# Longitudinal speed of sound, Debye temperature, density of states near the Fermi level and bulk modulus of crystals of space group Amm2

Here we look at 13 crystals of space group Amm2. For each of them the table gives the longitudinal speed of sound, Debye temperature, density of states near the Fermi level and bulk modulus, calculated with PBEsol in VASP.

```
crystal,longitudinal speed of sound (km/s),elastic Debye temperature (K),DOS within 0.2 eV of the Fermi level (states/eV per atom),bulk modulus (GPa)
Si7C,8.60,636,0.1,102
TiNbAl4,7.44,587,0.4,126
RuWO5,7.10,525,0.2,218
TiCrH,6.95,558,0.8,180
Ta2MoCN2,6.81,573,0.2,325
TiAl4Mo,6.77,479,0.7,133
IrWO5,6.45,468,0.2,225
Ta2Co5Ir,5.71,448,0.9,287
Ni2Pd3PtSi3,5.45,368,0.2,212
ZrHf3CN,5.39,402,0.5,194
Zr2NiPt,4.73,278,0.6,167
NiPt5Si3,4.46,250,0.2,232
Ca2ZnAg,3.79,223,0.7,37
```

The longitudinal speed of sound of Si7C, 8.60 km/s, is the highest in the table, while that of Ca2ZnAg, 3.79 km/s, is the lowest. There is a tendency in the table for the longitudinal speed of sound to be higher where the Debye temperature is higher. We should not read too much into this tendency. For Ta2MoCN2 the Debye temperature is 573 K and for RuWO5 it is 525 K, so Ta2MoCN2 has the higher Debye temperature. Its longitudinal speed of sound, however, is lower, at 6.81 km/s against 7.10 km/s. On average, the longitudinal speed of sound is 4.88 km/s for the 3 crystals that contain platinum and 6.50 km/s for the rest.